We calculated the effective electron mass, band gap and mean nearest-neighbour distance of 7 crystals of space group R-3m that contain fluorine at the LDA level with CP2K. The values are listed in the table below.

| crystal | electron mass (mₑ) | band gap (eV) | mean nearest-neighbour distance (Å) |
|---|---|---|---|
| Cs2CdPbF6 | 0.513 | 2.971 | 2.43 |
| La2SeCl2F2 | 0.513 | 2.580 | 2.65 |
| CdSnF4 | 0.535 | 1.944 | 2.34 |
| AgHF2 | 0.540 | 0.989 | 1.46 |
| CuAsF4 | 1.055 | 0.629 | 2.06 |
| CuSbF4 | 0.940 | 0.595 | 2.15 |
| CuBiF4 | 0.913 | 0.558 | 2.20 |

The mean nearest-neighbour distance ranges from 1.46 Å for AgHF2 to 2.65 Å for La2SeCl2F2. There is a general tendency for the effective electron mass to decrease as the mean nearest-neighbour distance increases. A comparison of CuSbF4 and AgHF2 runs against this tendency. CuSbF4 has the larger mean nearest-neighbour distance of the two (2.15 Å against 1.46 Å), while its effective electron mass (0.940 mₑ) is larger than that of AgHF2 (0.540 mₑ). The values CuAsF4 2.06 Å, CuSbF4 2.15 Å, CuBiF4 2.20 Å show a monotonic increase in the mean nearest-neighbour distance as the varying element descends its group.